**Crystals that contain phosphorus compared by band gap and Young's modulus**

Below are the band gap and Young's modulus of 18 crystals that contain phosphorus. The values are results of PBEsol calculations carried out with the unnamed plane-wave code.

```
crystal     structure  band gap (eV)  Young's modulus (GPa)
B4AsP3            R3m          0.948                  349.2
AlIn2AsP2          Cm          0.875                   88.0
Al4PN3           P3m1          0.000                  191.5
GaIn2AsP2          Cm          0.377                   89.8
In4SbP3         P-43m          0.000                   70.1
In2BAsP2           Cm          0.000                  107.1
AuP2           P2_1/c          0.210                   91.6
In3AsP2         I-4m2          0.221                   77.8
InPO4        I4_1/amd          3.113                  159.8
Ga6SbAsP4        C222          0.732                  114.9
In4Sb3P         P-43m          0.000                   55.3
Al2AsP          P-6m2          0.000                  116.3
AlInAsP          P3m1          0.793                   86.7
AlP         NiAs type          0.000                  129.8
TaP         rock salt          0.000                  214.5
Cd2SiSnP4         I-4          1.153                   88.9
Zn2Sn2Sb3P         C2          0.000                   68.4
Al6SbAsP4        C222          1.054                  104.1
```

The highest Young's modulus in the table is that of B4AsP3, 349.2 GPa, and the lowest is that of In4Sb3P, 55.3 GPa. The values show no clear connection between band gap and Young's modulus.